Results for crystals of space group Cm: formation energy and net spin moment per atom

Calculations with PBE+D3(BJ), run in VASP, provide the formation energy and net spin moment per atom of the 9 crystals of space group Cm below.

```
crystal    formation energy (eV/atom)  net moment per atom (μB)
Hf2VSe2S4                     -1.2775                     0.121
VBrCl                         -1.1155                     0.000
ScVAs2I2                      -0.6465                     0.331
VSnSe3S                       -0.4956                     0.102
VInSe2S2                      -0.4903                     0.333
V2SbAsS6                      -0.4832                     0.400
VSn2Se4S2                     -0.4609                     0.125
VInAs2I2                      -0.2365                     0.152
ZnFeAsCl                      -0.0323                     0.000
```

No clear pattern connects the net spin moments per atom in this table with the formation energies.